**Minimum optical phonon frequency and Debye temperature of crystals of three elements**

This record gives calculated minimum optical phonon frequency and Debye temperature for 15 crystals of three elements. The calculations were run in UPET 0.3.1 with PET-OMAD-S.

| crystal | structure | min. optical phonon at Γ (cm⁻¹) | elastic Debye temperature (K) |
|---|---|---|---|
| Sc2AlN3 | Cmc2_1 | 216.0 | 647 |
| Ti5NbC3 | P31m | 214.7 | 511 |
| Li2CuGe | F-43m | 159.3 | 405 |
| Al5AsP4 | I-4 | 128.4 | 475 |
| Hf4CN3 | C2/c | 123.5 | 505 |
| Hf2AsC | R-3m | 115.6 | 385 |
| ZnGeAs2 | I-42d | 67.0 | 309 |
| Nb2Ge3C5 | R3m | 65.2 | 515 |
| Al5SbAs4 | Imm2 | 61.4 | 343 |
| VPt2Si3 | Pmc2_1 | 59.9 | 411 |
| TlCuTe2 | I-42d | 38.1 | 158 |
| Ag3RhSn4 | P2/m | 36.8 | 184 |
| Ag3PdSn4 | P2/m | 29.2 | 164 |
| CdPbAs2 | Aem2 | 24.8 | 172 |
| Ag3BrCl2 | I4/mmm | 20.9 | 143 |

The highest Debye temperature in the table belonged to Sc2AlN3, at 647 K, and the lowest to Ag3BrCl2, at 143 K. As a rule, where the Debye temperature was higher, the minimum optical phonon frequency was higher too. Nb2Ge3C5 and Li2CuGe went against this trend. Nb2Ge3C5 had the higher Debye temperature of the two (515 K against 405 K), yet its minimum optical phonon frequency was lower: 65.2 cm⁻¹ against 159.3 cm⁻¹. Of the entries, 3 contain silver. Their mean Debye temperature was 164 K, against 403 K for the others. Ti5NbC3 (511 K) and Nb2Ge3C5 (515 K) were nearly equal in Debye temperature. The minimum optical phonon frequency, however, was 214.7 cm⁻¹ for Ti5NbC3 and 65.2 cm⁻¹ for Nb2Ge3C5.